A table of volume per atom, basal-plane lattice thermal conductivity at 300 K and density for crystals of two elements

The volume per atom, basal-plane lattice thermal conductivity at 300 K and density of 9 crystals of two elements were calculated with PET-OMat-S+D3(BJ) in UPET, and the results are collected in the following table.

| crystal | structure | volume per atom (Å³) | basal-plane lattice thermal conductivity at 300 K (W/(m K)) | density (g/cm³) |
|---|---|---|---|---|
| MgS | P6_3mc | 22.249 | 22.18 | 2.10 |
| InSe | R3m | 29.292 | 9.30 | 5.49 |
| GaP | wurtzite | 20.201 | 111.82 | 4.14 |
| ZnO | wurtzite | 12.133 | 43.44 | 5.57 |
| B6P | R-3m | 8.569 | 213.76 | 2.65 |
| AlSe | P-6m2 | 24.518 | 25.04 | 3.59 |
| ZrS2 | CdI2 type | 21.825 | 14.53 | 3.94 |
| GaAs | wurtzite | 22.956 | 32.39 | 5.23 |
| InN | wurtzite | 15.750 | 107.10 | 6.79 |

The volume per atom is largest for InSe, at 29.292 Å³, and smallest for B6P, at 8.569 Å³. There is a general tendency for the volume per atom to be smaller in crystals whose basal-plane lattice thermal conductivity at 300 K is higher, even if not every pair follows it. A case that runs against it is GaP, whose basal-plane lattice thermal conductivity at 300 K of 111.82 W/(m K) exceeds the 43.44 W/(m K) of ZnO, while its volume per atom of 20.201 Å³ is larger than the value for ZnO, 12.133 Å³.